**Table of density and volume per atom, crystals of space group P6/mmm**

The table gives density and volume per atom of 9 crystals of space group P6/mmm. These are calculated values, obtained with PBEsol in VASP. Note on the mass column: it is taken from the formula and was not calculated.

\begin{tabular}{lrrr}
\hline
crystal & density (g/cm³) & mean atomic mass (u) & volume per atom (Å³) \\
\hline
Be5Ge & 3.22 & 19.6 & 10.1 \\
Os & 22.11 & 190.2 & 14.3 \\
LaNi2Cu3 & 8.60 & 74.5 & 14.4 \\
Mn3Sn2Cl & 6.23 & 72.9 & 19.4 \\
YbGe2 & 8.46 & 106.1 & 20.8 \\
Hf & 13.94 & 178.5 & 21.3 \\
Mg & 1.77 & 24.3 & 22.8 \\
ZrTl2 & 11.79 & 166.7 & 23.5 \\
Ca & 1.61 & 40.1 & 41.2 \\
\hline
\end{tabular}

Os has the highest density in the table, at 22.11 g/cm³. Ca has the lowest, at 1.61 g/cm³. Crystals with a higher density mostly have a higher mean atomic mass as well. The trend fails for Be5Ge and Ca. Of the two, Be5Ge has the higher density, at 3.22 g/cm³ against 1.61 g/cm³. Yet its mean atomic mass of 19.6 u is lower than the 40.1 u of Ca. Ca is less dense than Be5Ge although its atoms are heavier. The reason is volume: 41.2 Å³ per atom for Ca, against 10.1 Å³ for Be5Ge. Density is mean atomic mass over volume per atom.